# Formation energy and density of states near the Fermi level of crystals that contain indium

The table below lists the formation energy and density of states near the Fermi level of 13 crystals that contain indium, all calculated with PBEsol in VASP.

| crystal | structure | formation energy (eV/atom) | DOS within 0.2 eV of the Fermi level (states/eV per atom) |
|---|---|---|---|
| SrMnInO4 | I4mm | -1.9234 | 0.306 |
| InCuPd2 | Heusler | -0.3898 | 0.405 |
| InAu2 | P6_3/mmc | -0.1080 | 0.253 |
| Ta6InSn | Pm-3 | 0.0183 | 1.361 |
| InCu4Sn | F-43m | -0.0077 | 0.234 |
| ScInGeSe4 | I-4m2 | -0.7412 | 0.216 |
| AlInPt5 | P4/mmm | -0.4538 | 0.636 |
| InBSCl4 | F-43m | -0.2778 | 1.571 |
| GaIn3P4 | I-43m | 0.1421 | 0.374 |
| InTl2Bi3 | P-3m1 | 0.0383 | 0.535 |
| InNi3Pd3Sn | Pmm2 | 0.1078 | 1.138 |
| GaInAs2 | P4/mmm | 0.1167 | 0.372 |
| InAg | WC type | 0.0043 | 0.279 |

Comparing the density of states near the Fermi level with the formation energy across the table reveals no consistent pattern. The formation energy is highest for GaIn3P4 and lowest for SrMnInO4, with values of 0.1421 eV/atom and -1.9234 eV/atom respectively.